Calculated net spin moment per atom and volume per atom for crystals of space group P4/n

The table below lists the net spin moment per atom and volume per atom of 10 crystals of space group P4/n, which I calculated with PBE+U in VASP 6.6.1.

| crystal | net moment per atom (μB) | volume per atom (Å³) |
|---|---|---|
| Gd4HfSb9 | 0.000 | 28.5 |
| CsMnF4 | 0.667 | 17.8 |
| CsNiF4 | 0.167 | 16.4 |
| FeReO5 | 0.000 | 14.2 |
| CaMn4O9 | 0.857 | 12.7 |
| MnWO5 | 0.429 | 12.7 |
| Cr4CdO9 | 0.571 | 12.5 |
| FeBF5 | 0.000 | 12.4 |
| CrSeO5 | 0.286 | 11.6 |
| NiBF5 | 0.000 | 11.5 |

In this table the net spin moment per atom and the volume per atom showed no clear relation. Taking only the 3 crystals that contain manganese, I got a mean net spin moment per atom of 0.651 μB. The others gave a mean of 0.146 μB.